## Computed formation energy, mean nearest-neighbour distance and band gap for crystals of space group Amm2 that contain sulfur

This table brings together 7 crystals of space group Amm2 that contain sulfur and their formation energy, mean nearest-neighbour distance and band gap. The numbers come from r2SCAN calculations run in the unnamed plane-wave code. Unlike the other columns, the mean atomic mass needs no calculation: it comes straight from the formula.

<table>
<tr><th>crystal</th><th>formation energy (eV/atom)</th><th>mean atomic mass (u)</th><th>mean nearest-neighbour distance (Å)</th><th>band gap (eV)</th></tr>
<tr><td>In8Ge2Sb4SeS</td><td>-0.27</td><td>103.9</td><td>2.6915</td><td>0.00</td></tr>
<tr><td>Cd4SeS3</td><td>-0.80</td><td>78.1</td><td>2.5579</td><td>1.30</td></tr>
<tr><td>ZnCd3SeS3</td><td>-0.83</td><td>72.2</td><td>2.4540</td><td>1.55</td></tr>
<tr><td>Zn2Cd2SeS3</td><td>-0.86</td><td>66.3</td><td>2.4152</td><td>1.53</td></tr>
<tr><td>Zn4SeS3</td><td>-0.95</td><td>54.6</td><td>2.3466</td><td>2.30</td></tr>
<tr><td>Sr2Ni2S5O</td><td>-1.12</td><td>46.9</td><td>2.2977</td><td>0.00</td></tr>
<tr><td>CaTi2PbSO5</td><td>-2.69</td><td>45.5</td><td>2.0142</td><td>2.04</td></tr>
</table>

Looking down the mean nearest-neighbour distance column, the largest value belongs to In8Ge2Sb4SeS (2.6915 Å) and the smallest to CaTi2PbSO5 (2.0142 Å). Here the formation energy and the mean nearest-neighbour distance put the crystals in the very same order, from first to last. These results do not show whether each crystal can be made. Some of them exist only on paper so far.